### Table of mean nearest-neighbour distance, electron affinity, minimum direct gap and ionisation energy for sheets that contain selenium

Calculations with PBEsol in GPAW 26.7.0 gave mean nearest-neighbour distance, electron affinity, minimum direct gap and ionisation energy for 10 sheets that contain selenium, as tabulated below.

```
crystal      mean nearest-neighbour distance (Å)  electron affinity (eV)  minimum direct gap (eV)  ionisation energy (eV)
Pb2TeSe                                   2.8857                     3.6                    0.912                   4.412
TaNbSe2S2I4                               2.5360                     3.7                    1.427                   5.074
As2Te2Se                                  2.6194                     4.1                    1.125                   4.957
HgBiSeS2                                  2.4258                     4.3                    0.944                   5.053
HgBiSe2S                                  2.4343                     4.5                    0.851                   5.222
CdBi2Se4                                  2.8227                     5.0                    1.200                   5.717
Bi5SbSe9                                  2.8500                     5.1                    0.914                   5.709
TiSe2                                     2.5345                     5.7                    0.749                   6.077
In4Se5S                                   2.6759                     5.8                    0.441                   6.165
ZnSeO4                                    1.7780                     6.2                    2.081                   7.968
```

Of all entries, ZnSeO4 shows the largest electron affinity and Pb2TeSe the smallest: 6.2 eV against 3.6 eV. Crystals with a higher ionisation energy mostly have a larger electron affinity as well. The tendency does not hold for TaNbSe2S2I4 and As2Te2Se. With ionisation energy values of 5.074 eV and 4.957 eV, the electron affinity of TaNbSe2S2I4 is smaller: 3.7 eV against 4.1 eV.